We ran SevenNet-l3i5 in SevenNet on 8 sulfur interstitials. What came out is the maximum shift of a host atom and defect formation energy you see in the table.

| crystal | crystal structure | defect | max. shift of a host atom (Å) | defect formation energy (eV) |
|---|---|---|---|---|
| Al2S3 | R-3c | S interstitial, cell of 31 atoms | 1.01 | 2.4 |
| Cr2FeS4 | spinel | S interstitial, cell of 29 atoms | 1.30 | 0.6 |
| Na2S | antifluorite | S interstitial, cell of 49 atoms | 1.03 | 0.8 |
| Zn2BeCdS4 | P3m1 | S interstitial, cell of 33 atoms | 1.03 | 1.1 |
| NaBiS2 | R-3m | S interstitial, cell of 29 atoms | 0.90 | 1.1 |
| Nb4VS8 | P6_3/mmc | S interstitial, cell of 27 atoms | 0.42 | 2.3 |
| KCrP2S7 | C2 | S interstitial, cell of 34 atoms | 1.24 | 0.6 |
| Zn2SeS | R3m | S interstitial, cell of 29 atoms | 1.05 | 1.8 |

Which crystal has the largest maximum shift of a host atom? That's the S interstitial in Cr2FeS4, at 1.30 Å. The smallest belongs to the S interstitial in Nb4VS8, at 0.42 Å. The defect formation energy and the maximum shift of a host atom mostly pull in opposite directions. The crystals with the higher defect formation energy tend to have the smaller maximum shift of a host atom. Here's an exception. The defect formation energy of the S interstitial in Zn2SeS, 1.8 eV, is higher than the 0.8 eV of the S interstitial in Na2S. Even so, the maximum shift of a host atom of the S interstitial in Zn2SeS is larger: 1.05 Å, where the S interstitial in Na2S has 1.03 Å. These are neutral defects. Any atom added or removed comes from or goes to the pure element.